## Calculated Drude plasma energy and product of resistivity and mean free path of crystals of the CsCl type

Collected here are the Drude plasma energy and product of resistivity and mean free path of 19 crystals of the CsCl type, as obtained from PBEsol calculations in FLEUR. Unlike the other columns, the mean atomic mass is not calculated but follows directly from the formula.

| crystal | Drude plasma energy (eV) | resistivity × mean free path (×10⁻¹⁶ Ω m²) | mean atomic mass (u) |
|---|---|---|---|
| LuHg | 5.11 | 12.0 | 187.8 |
| LuAu | 5.90 | 11.4 | 186.0 |
| SrHg | 5.17 | 14.4 | 144.1 |
| LuAg | 5.34 | 12.1 | 141.4 |
| ScPt | 7.31 | 7.2 | 120.0 |
| AlIr | 4.35 | 23.3 | 109.6 |
| InRh | 4.99 | 11.9 | 108.9 |
| GaRu | 7.53 | 5.7 | 85.4 |
| CuPd | 5.99 | 8.5 | 85.0 |
| YZn | 4.17 | 10.0 | 77.1 |
| AlRh | 4.92 | 16.9 | 64.9 |
| GaCo | 4.25 | 13.8 | 64.3 |
| MgRh | 6.99 | 7.7 | 63.6 |
| LiAg | 7.72 | 9.3 | 57.4 |
| AlCo | 4.05 | 16.9 | 43.0 |
| AlNi | 7.24 | 7.2 | 42.8 |
| TiAl | 4.33 | 8.3 | 37.4 |
| ScAl | 3.49 | 20.0 | 36.0 |
| MgSc | 4.30 | 9.9 | 34.6 |

In most cases, a crystal with a higher Drude plasma energy has a smaller product of resistivity and mean free path. An exception to the tendency is found in SrHg and YZn, where the Drude plasma energy is higher for SrHg (5.17 eV versus 4.17 eV) while the product of resistivity and mean free path of SrHg is larger (14.4 ×10⁻¹⁶ Ω m² versus 10.0 ×10⁻¹⁶ Ω m²). Another counterexample is provided by LuAg and TiAl. With 5.34 eV, LuAg has a higher Drude plasma energy than TiAl, which has 4.33 eV, but the product of resistivity and mean free path of LuAg, 12.1 ×10⁻¹⁶ Ω m², is larger than that of TiAl, 8.3 ×10⁻¹⁶ Ω m².